For 19 point defects in crystals that contain sodium, the outward shift of the neighbours and maximum shift of a host atom were calculated with PBE using the unnamed plane-wave code. The results are given in the table below.

\begin{tabular}{lrrrr}
\hline
crystal & crystal structure & defect & mean outward shift of neighbours (Å) & max. shift of a host atom (Å) \\
\hline
CsNaH2O2 & Pm & O vacancy (6-fold site), cell of 47 atoms & -1.169 & 1.18 \\
NaSrIn3P4 & P-43m & P-on-In antisite, cell of 36 atoms & -0.250 & 0.25 \\
NaSr2LaTi4O12 & P-42m & Ti-on-Sr antisite (20-fold site), cell of 40 atoms & -0.067 & 0.66 \\
NaAu2 & I4\_1/amd & Au-on-Na antisite, −0.5\% biaxial strain in the (001) plane, cell of 24 atoms & -0.033 & 0.12 \\
Na6MgO4 & P6\_3mc & O vacancy (6-fold site), cell of 43 atoms & 0.049 & 0.18 \\
Na2TaNbO6 & R3 & Na vacancy (site 2 of 2), cell of 39 atoms & 0.089 & 0.12 \\
Na2FeO4 & Cmcm & Na vacancy (6-fold site), cell of 27 atoms & 0.091 & 0.56 \\
Na4Li2MnCl8 & I4/mmm & Na-on-Li antisite, cell of 30 atoms & 0.103 & 0.14 \\
K4Na2Al2As3P & Cm & As-on-Al antisite, cell of 24 atoms & 0.123 & 0.15 \\
NaCo5O3F5 & Cm & Co vacancy (next to 4 F and 2 O), cell of 27 atoms & 0.125 & 0.42 \\
Na2O & antifluorite & O vacancy, cell of 47 atoms & 0.134 & 0.13 \\
Na6CuAuO4 & Cmmm & Na vacancy (site 2 of 4), cell of 47 atoms & 0.137 & 0.47 \\
NaAlO2 & R-3m & Al vacancy, cell of 51 atoms & 0.168 & 0.18 \\
Ba2NaOsO6 & Fm-3m & O vacancy, cell of 29 atoms & 0.168 & 0.70 \\
NaMnO2 & P2/c & Mn vacancy, cell of 31 atoms & 0.171 & 0.69 \\
NaLiAg2O2 & C2/c & Na-on-Li antisite, cell of 24 atoms & 0.207 & 0.42 \\
NaLiTaNbO6 & R3 & Nb vacancy, cell of 39 atoms & 0.222 & 0.54 \\
Na2CoSnO4 & C2/m & Sn vacancy, cell of 31 atoms & 0.259 & 0.34 \\
NaTi2BiO6 & R3 & Na-on-Ti antisite (6-fold site), cell of 30 atoms & 0.267 & 0.55 \\
\hline
\end{tabular}

The crystals the Al vacancy in NaAlO2 and the Mn vacancy in NaMnO2 had nearly the same outward shift of the neighbours (0.168 Å and 0.171 Å) but clearly different values of maximum shift of a host atom (0.18 Å and 0.69 Å). The data gave no indication that the outward shift of the neighbours and the maximum shift of a host atom were related. Grouping the crystals showed that the 15 that contain oxygen had an average maximum shift of a host atom of 0.48 Å, while the remaining ones had an average of 0.17 Å.